The table below covers 11 point defects in crystals that contain sulfur. The maximum gap near the Fermi level, change in volume per atom and distance to the site's neighbours in it were calculated with PBEsol, using VASP.

```
crystal    crystal structure                                                              defect  max. gap near the Fermi level (eV)  change in volume (%)  mean distance to neighbours (Å)
ZnS              zinc blende                                           N-doped, cell of 32 atoms                               1.994                 -3.28                            1.947
Al2CdS4                  I-4                                                              25% Si                               2.143                  1.58                            2.143
CdS                 wurtzite                                          Al-doped, cell of 36 atoms                               1.103                 -0.42                            2.299
Zn3SeS2               C222_1                                           P-doped, cell of 24 atoms                               1.427                  0.06                            2.307
Na3AuS2                 R-3c                                                              25% As                               1.612                  3.77                            2.363
InAgS2                 I-42d                                          Zn-doped, cell of 32 atoms                               0.240                 -0.11                            2.369
ZnCd3SeS3               Ima2                                          Au-doped, cell of 32 atoms                               0.568                  0.64                            2.475
GeSnS4                   I-4                                          Bi-doped, cell of 30 atoms                               1.198                  2.83                            2.599
Y2Se2S                 P-6m2  As-doped, −1% biaxial strain in the (0001) plane, cell of 35 atoms                               0.526                 -0.22                            2.610
Mg3Zn2S5              I4/mmm                                                            6.67% Ag                               0.682                  0.66                            2.621
Cd2HgSeS2               P3m1                                          Bi-doped, cell of 24 atoms                               0.272                  3.42                            2.745
```

A crystal with a larger maximum gap near the Fermi level here usually has a smaller distance to the site's neighbours, though it isn't a strict rule. If you compare Mg3Zn2S5 with 6.67% Ag with Zn-doped InAgS2, it goes against the trend. Mg3Zn2S5 with 6.67% Ag has the larger maximum gap near the Fermi level (0.682 eV against 0.240 eV), and still its distance to the site's neighbours (2.621 Å) is larger than that of Zn-doped InAgS2 (2.369 Å). Among these crystals, Bi-doped Cd2HgSeS2 has the largest distance to the site's neighbours, 2.745 Å, while N-doped ZnS has the smallest, 1.947 Å.